The table summarizes the Debye temperature, elastic constant C44, elastic constant C12 and mean nearest-neighbour distance computed for 6 crystals with the rock-salt structure that contain carbon, using the PBEsol method as implemented in VASP 6.6.1.

```
crystal,elastic Debye temperature (K),C44 (GPa),C12 (GPa),mean nearest-neighbour distance (Å)
ThC,331,78,93,2.6496
InC,400,56,91,2.3834
SnC,500,119,90,2.3720
ScC,653,57,80,2.3192
MoC,680,126,179,2.1646
CrC,764,99,112,2.0187
```

The highest Debye temperature is found for CrC (764 K), the lowest for ThC (331 K). No crystal deviates from the inverse relation: the sequence by mean nearest-neighbour distance is the sequence by Debye temperature read backwards.